For 10 crystals of space group Pm that contain nitrogen, I calculated the band gap, formation energy, effective hole mass and mean nearest-neighbour distance with r2SCAN, using VASP. The values are collected below.

```
crystal,band gap (eV),formation energy (eV/atom),hole mass (mₑ),mean nearest-neighbour distance (Å)
Sc4GaIn3N8,1.5,-1.07,0.55,2.231
YScAlN3,1.0,-1.70,0.66,2.142
YAlIn2N4,1.1,-0.86,1.50,2.042
YScAl4N6,1.8,-1.47,0.70,1.966
In3BN4,0.5,-0.07,0.17,1.864
AlGa2BP2N2,0.3,-0.48,0.33,1.863
Y2Al3B3N8,1.8,-1.09,1.52,1.743
Sc2Al3B3N8,2.5,-1.26,1.37,1.720
GaInB2N4,1.0,-0.50,0.54,1.620
SiC3N4,1.8,0.20,0.69,1.491
```

Crystals with a larger effective hole mass tend to have a larger band gap as well, although the trend is not strict. Compare YAlIn2N4 with SiC3N4. The effective hole mass is 1.50 mₑ for YAlIn2N4 and 0.69 mₑ for SiC3N4, so it is larger for YAlIn2N4, yet the band gap of YAlIn2N4, 1.1 eV, is smaller than the 1.8 eV of SiC3N4.